A look at mean nearest-neighbour distance, Young's modulus and maximum zone-centre phonon frequency without LO shift in crystals that contain lanthanum

The table below gathers 12 crystals that contain lanthanum and gives their mean nearest-neighbour distance, Young's modulus and maximum zone-centre phonon frequency without LO shift, all calculated with PET-MAD-S 1.6 in UPET 0.3.1.

```
crystal,mean nearest-neighbour distance (Å),Young's modulus (GPa),"max. phonon at Γ, no LO shift (cm⁻¹)"
SrLa (R-3m),3.8789,20.8,105
SrLaBi (I4/mmm),3.4489,53.5,118
SrLaBi (Imm2),3.3709,57.7,127
La2CdPd4Pb (P-3m1),2.8815,69.1,144
LaPd3 (Cu3Au type),2.9684,115.2,149
LaSeBr (Pnma),3.0383,46.1,169
La3Pt3As4 (I-43d),2.7559,101.2,170
LaIr3Pb2 (P6/mmm),2.8292,168.1,198
La2Br3Cl3 (P-6),3.0199,44.6,235
LaMg2Te3F (P-6m2),2.8291,77.0,279
La2Br3F3 (P-6),2.7272,49.0,339
CsLaMoO5 (P4/nmm),2.0745,30.6,850
```

The mean nearest-neighbour distance spans a range from 2.0745 Å for CsLaMoO5 up to 3.8789 Å for SrLa. As a rule, crystals with a higher maximum zone-centre phonon frequency without LO shift here have a smaller mean nearest-neighbour distance, though the pattern is not without exceptions. The comparison between LaSeBr and La2CdPd4Pb breaks the pattern. The maximum zone-centre phonon frequency without LO shift is 169 cm⁻¹ for LaSeBr and 144 cm⁻¹ for La2CdPd4Pb, but the mean nearest-neighbour distance of LaSeBr, 3.0383 Å, is larger than the 2.8815 Å found for La2CdPd4Pb. It is worth keeping in mind that such calculations do not reveal whether every one of these crystals can be synthesised. Some are known only as theoretical structures.